### Calculated volumes per atom of crystals that contain germanium

Listed below are the volumes per atom of 13 crystals that contain germanium, as obtained from calculations at the LDA level with Quantum ESPRESSO 7.5. Unlike the other columns, the mean atomic mass is not a result of the calculations but is obtained from the formula of each crystal.

| crystal | volume per atom (Å³) | mean atomic mass (u) |
|---|---|---|
| Ca2Ge (antifluorite) | 28.713 | 50.93 |
| GeSn (P-3m1) | 27.717 | 95.67 |
| HfGeO4 (P6_3mc) | 24.423 | 52.52 |
| CuGeP2 (I-42d) | 17.872 | 49.53 |
| GeS2 (P6_3/mmc) | 17.407 | 45.58 |
| GeF2 (P2_12_12_1) | 14.067 | 36.88 |
| VGe2 (P6_222) | 13.854 | 65.40 |
| W2MoSi3Ge3 (C2) | 13.807 | 85.09 |
| MoSiGe (I4mm) | 13.788 | 65.55 |
| Ge2O (CdI2 type) | 13.752 | 53.75 |
| ZrCo6Si2Ge4 (P-6m2) | 12.079 | 60.89 |
| SiGe3C4 (P-43m) | 11.227 | 36.75 |
| GeO2 (P4_2/mnm) | 9.195 | 34.88 |

Among the crystals in the table, Ca2Ge has the largest volume per atom, at 28.713 Å³, and GeO2 has the smallest volume per atom, at 9.195 Å³. Taken across the table, mean atomic mass and volume per atom vary without any evident pattern between them.